Crystals that contain aluminium: density and mean nearest-neighbour distance

Calculations with PBE in VASP give the density and mean nearest-neighbour distance shown here. The set holds 11 crystals that contain aluminium. The formula fixes the mean atomic mass. It is not an output of the calculations.

| crystal | structure | density (g/cm³) | mean nearest-neighbour distance (Å) | mean atomic mass (u) |
|---|---|---|---|---|
| BeAl2O4 | Pnma | 3.60 | 1.7044 | 18.1 |
| Al2GaBN4 | Aem2 | 4.13 | 1.7346 | 23.8 |
| AlN | wurtzite | 3.20 | 1.9016 | 20.5 |
| YAlN2 | Ima2 | 4.16 | 2.0096 | 36.0 |
| AlInSb2N4 | P3m1 | 5.67 | 2.0994 | 55.2 |
| YSc3Al4N8 | R-3m | 4.42 | 2.1368 | 27.7 |
| Al2Ga2AsP3 | Fmm2 | 3.49 | 2.3939 | 45.2 |
| AlGa2InP4 | P-42m | 3.80 | 2.4140 | 50.6 |
| Al3GaIn2As6 | P3m1 | 4.50 | 2.5148 | 69.2 |
| GaAlSb2 | F-43m | 4.69 | 2.6930 | 85.1 |
| La2Al8Mo | P4/mmm | 4.20 | 2.8954 | 53.6 |

There is a tendency here. Crystals with a higher mean atomic mass mostly show a larger mean nearest-neighbour distance too. One exception is AlInSb2N4 compared with Al2Ga2AsP3. The mean atomic mass of AlInSb2N4 is higher (55.2 u against 45.2 u). Its mean nearest-neighbour distance, 2.0994 Å, is still smaller than the 2.3939 Å of Al2Ga2AsP3.